# Crystals that contain tellurium compared by elastic constant C12, elastic constant C33 and density

MACE 0.3.16 calculations with MACE-MPA-0 give the elastic constant C12, elastic constant C33 and density of the 7 crystals that contain tellurium listed here. The mean atomic mass requires no calculation beyond the formula.

```
crystal       structure  C12 (GPa)  C33 (GPa)  density (g/cm³)  mean atomic mass (u)
Pb3Te2S          I4/mmm         36       90.5              7.7                 151.5
LaScCu2Te2O2       P4mm         35       79.6              6.5                  74.8
HgPbTe2           P-4m2         25       38.8              6.4                 165.7
In3Te2S           P-3m1         25       39.2              6.2                 105.3
MgHgTe2          P6_3mc         29       56.9              5.6                 120.0
Mg4TeSe3            R3m         34       81.4              3.3                  57.7
Mg8TeSe3S4         P3m1         41       81.9              2.7                  42.9
```

Extremes of elastic constant C33: Pb3Te2S at 90.5 GPa and HgPbTe2 at 38.8 GPa. A higher elastic constant C12 tends to go with a higher elastic constant C33. Counter to this, the elastic constant C33 of LaScCu2Te2O2 (79.6 GPa) is lower than that of Mg4TeSe3 (81.4 GPa), although LaScCu2Te2O2 has the higher elastic constant C12 (35 GPa against 34 GPa).